For 8 films with (10-10) faces I ran PBEsol calculations in Quantum ESPRESSO 7.5. The table shows the resulting work function and maximum atomic spin moment.

| crystal | crystal structure | film | work function (eV) | max. spin moment of an atom (μB) |
|---|---|---|---|---|
| NiPd(10-10) | P-3m1 | 6.9 Å | 5.2 | 0.880 |
| CoRh(10-10) | NiAs type | 4.5 Å | 5.1 | 2.010 |
| Ni(10-10) | hcp | 8.5 Å | 5.1 | 0.745 |
| Be2Fe(10-10) | P6_3/mmc | 7.2 Å | 4.9 | 2.322 |
| MnSe(10-10) | NiAs type | 6.5 Å | 4.8 | 3.660 |
| CrPdSb2(10-10) | P-3m1 | 7.1 Å | 4.7 | 3.023 |
| FeCo(10-10) | R-3m | 3.6 Å | 4.7 | 2.766 |
| CrFe2(10-10) | P-3m1 | 6.9 Å | 4.6 | 2.340 |

I see a tendency for a larger maximum atomic spin moment to come with a smaller work function, with a few entries that don't follow it. One case that doesn't fit is MnSe(10-10) compared with CrFe2(10-10). The maximum atomic spin moment of MnSe(10-10) is 3.660 μB and that of CrFe2(10-10) is 2.340 μB, but the work function of MnSe(10-10) (4.8 eV) is larger than the 4.6 eV of CrFe2(10-10).

I get the largest work function for NiPd(10-10), 5.2 eV, and the smallest work function for CrFe2(10-10), 4.6 eV. The mean work function is 4.7 eV among the 3 crystals that contain iron, against 5.0 eV among those that don't.